For 14 crystals that contain bismuth, the band gaps below were calculated with HSE06@PBE using GPAW 26.7.0. The structures used here are those relaxed with PBEsol. The mean atomic mass is taken from the formula, not from any calculation. These calculations say nothing about whether every crystal listed can be made. Some of them exist only on paper.

| crystal | band gap (eV) | mean atomic mass (u) |
|---|---|---|
| GePbBi2Te5 (P1) | 0.56 | 148.42 |
| GeSnBi2Te5 (P1) | 0.38 | 138.59 |
| AlHgBiTe4 (I-4) | 0.48 | 135.28 |
| Cs2LiBiI6 (P4/mmm) | 0.87 | 124.31 |
| AuBiO2 (P3m1) | 2.02 | 109.49 |
| Sr3BiN (Pm-3m) | 1.13 | 97.17 |
| BaBiBrO2 (I4mm) | 2.90 | 91.64 |
| InBiS3 (P2_1/m) | 1.90 | 84.00 |
| BiOF (R-3m) | 4.17 | 81.33 |
| InBiO3 (R-3) | 2.74 | 74.36 |
| Bi2TeO6 (Cmce) | 2.55 | 71.28 |
| Cs2LiBiCl6 (Fm-3m) | 4.56 | 69.44 |
| NaZr2BiO6 (Pmm2) | 4.64 | 51.04 |
| Li9BiSb2 (Immm) | 1.05 | 42.91 |

Of these crystals, NaZr2BiO6 has the largest band gap, at 4.64 eV, and GeSnBi2Te5 the smallest band gap, at 0.38 eV. The mean atomic mass mostly falls as the band gap rises, being lower in crystals whose band gap is larger. The tendency fails for BaBiBrO2 compared with Li9BiSb2: band gap 2.90 eV against 1.05 eV, yet mean atomic mass 91.64 u against 42.91 u, so its mean atomic mass is higher despite its larger band gap. Of the crystals, 6 contain oxygen. Their mean band gap is 3.17 eV, against 1.37 eV for the rest.